# Crystals that contain gallium: minimum direct gap and mean nearest-neighbour distance

This data set holds 12 crystals that contain gallium with their minimum direct gap and mean nearest-neighbour distance, all calculated with PBEsol using VASP. Some of the crystals listed here exist only on paper. The calculations did not establish whether each of them can be made.

| crystal | structure | minimum direct gap (eV) | mean nearest-neighbour distance (Å) |
|---|---|---|---|
| Ga4SnO8 | C2/m | 2.132 | 1.8919 |
| AlGa2Sb2As | P3m1 | 0.188 | 2.5557 |
| YGaIn2N4 | P3m1 | 0.430 | 2.0917 |
| Al4GaAs5 | I-4 | 1.571 | 2.4575 |
| AlGaBP3 | Imm2 | 0.685 | 2.1940 |
| TaGaPt | half-Heusler | 0.990 | 2.5949 |
| AlGa5In2P8 | P3m1 | 0.674 | 2.3867 |
| AlGa4As3P2 | R3m | 0.873 | 2.3949 |
| GaAlP2 | P2/m | 0.638 | 2.2953 |
| Al2GaN3 | Imm2 | 3.200 | 1.9001 |
| Al3Ga3InP7 | Cm | 1.524 | 2.3692 |
| Mg2GaCuTe4 | I-42m | 0.901 | 2.6372 |

The largest mean nearest-neighbour distance in the table belonged to Mg2GaCuTe4 (2.6372 Å), the smallest to Ga4SnO8 (1.8919 Å). No clear connection between the mean nearest-neighbour distance and the minimum direct gap appeared in these data.